Each row of the table belongs to one of 10 point defects in crystals that contain chlorine and shows its substitution energy and distance to the site's neighbours, as MACE 0.3.16 calculates them with MACE-MPA-0+D3(BJ).

| crystal | crystal structure | defect | substitution energy (eV) | mean distance to neighbours (Å) |
|---|---|---|---|---|
| ZrCl4 | P2/c | Br-doped, cell of 30 atoms | 0.37 | 2.478 |
| SrCl2 | fluorite | Br-doped, cell of 24 atoms | 0.52 | 3.071 |
| MgCl2 | CdI2 type | S-doped, +1% biaxial strain in the (0001) plane, cell of 54 atoms | 2.55 | 2.401 |
| CsKScAgCl6 | F-43m | Hg-doped, cell of 40 atoms | 0.72 | 2.733 |
| Cs2LiYCl6 | Fm-3m | Tl-doped, cell of 40 atoms | 2.35 | 3.623 |
| Ca2NCl | R-3m | O-doped, cell of 28 atoms | -3.41 | 2.443 |
| MgZnCl4 | C2/m | Bi-doped, +1.6% biaxial strain in the (100) plane, cell of 36 atoms | 3.62 | 2.707 |
| LiCl | rock salt | Se-doped, cell of 54 atoms | 3.65 | 2.543 |
| Al2Se2BrCl | Pmm2 | S-doped, −1.2% biaxial strain in the (001) plane, cell of 24 atoms | 1.12 | 2.238 |
| ZrI2Cl2 | P2/c | Br-doped, cell of 30 atoms | 0.40 | 2.750 |

In this table, the distance to the site's neighbours and the substitution energy show no clear relation. Although the distance to the site's neighbours of Br-doped ZrCl4 (2.478 Å) almost equals that of O-doped Ca2NCl (2.443 Å), their substitution energies differ clearly: 0.37 eV against -3.41 eV.